The following table contains calculated values of minimum direct gap and effective electron mass for 10 crystals of three elements. The calculations were carried out in VASP with PW91. A different method, PBE, had been used to relax the crystal structures before these calculations were made.

| crystal | structure | minimum direct gap (eV) | electron mass (mₑ) |
|---|---|---|---|
| ScAgF4 | R-3m | 2.6 | 0.66 |
| ScCuF4 | R-3m | 0.8 | 0.62 |
| HgSO4 | Pmn2_1 | 1.7 | 0.37 |
| CdHg5S6 | C2 | 1.3 | 0.49 |
| Ag3SbS3 | R3c | 1.5 | 0.43 |
| LuScO3 | I4/mcm | 1.5 | 1.77 |
| CaSO4 | Pmn2_1 | 6.0 | 0.53 |
| AlCuS2 | I-42d | 1.7 | 0.21 |
| NaBiTe2 | P3m1 | 1.1 | 0.88 |
| HfSiO4 | Cmmm | 1.8 | 0.52 |

The largest effective electron mass in the table is found for LuScO3 (1.77 mₑ), and the smallest effective electron mass for AlCuS2 (0.21 mₑ). If the minimum direct gap and the effective electron mass of the crystals are compared, no clear pattern is found.